**A table of crystals of space group Imm2 and their volume per atom, Debye temperature and bulk modulus**

We calculated the volume per atom, Debye temperature and bulk modulus for 19 crystals of space group Imm2 with PET-OMat-S in UPET, and the results are listed below.

```
crystal      volume per atom (Å³)  elastic Debye temperature (K)  bulk modulus (GPa)
Li2GeSe3                     24.3                            198               28.26
Ga2In3Sb4As                  32.5                            209               40.59
In3Sb2P                      32.9                            213               43.46
GaIn4Bi2P3                   30.2                            192               44.35
Ga2InSb2As                   29.8                            237               45.39
SrEuSi3Ge                    22.7                            299               53.24
Ga3SbAsP                     24.8                            304               56.97
Al3AsP2                      21.7                            472               77.04
Al2InAs2N                    20.2                            352               80.63
Bi3N5                        15.6                            230               92.70
Al2NiCu                      13.0                            510              119.15
TaCrP2                       14.4                            407              158.54
TiNb3N2                      13.7                            413              189.52
Ta2SeC                       14.7                            423              206.28
ZrHf2CN2                     12.1                            532              238.43
Hf3Nb2C2N3                   11.7                            527              259.29
HfMoN2                       11.1                            548              282.04
Ta5MoC3N3                    11.7                            518              290.51
NbVN2                         9.9                            846              320.22
```

The volume per atom runs from 9.9 Å³ for NbVN2 up to 32.9 Å³ for In3Sb2P. There is a tendency here: a larger volume per atom usually goes along with a lower bulk modulus. Here is one case that does not fit: the volume per atom is 30.2 Å³ for GaIn4Bi2P3 and 24.3 Å³ for Li2GeSe3, while the bulk modulus is 44.35 GPa for GaIn4Bi2P3 and 28.26 GPa for Li2GeSe3, so GaIn4Bi2P3 has the higher bulk modulus of the two. The 4 crystals that contain antimony have a mean volume per atom of 30.0 Å³. For the others, the mean is 16.5 Å³. One caution: these calculations can't show whether every crystal here can be made. Some are only known on paper.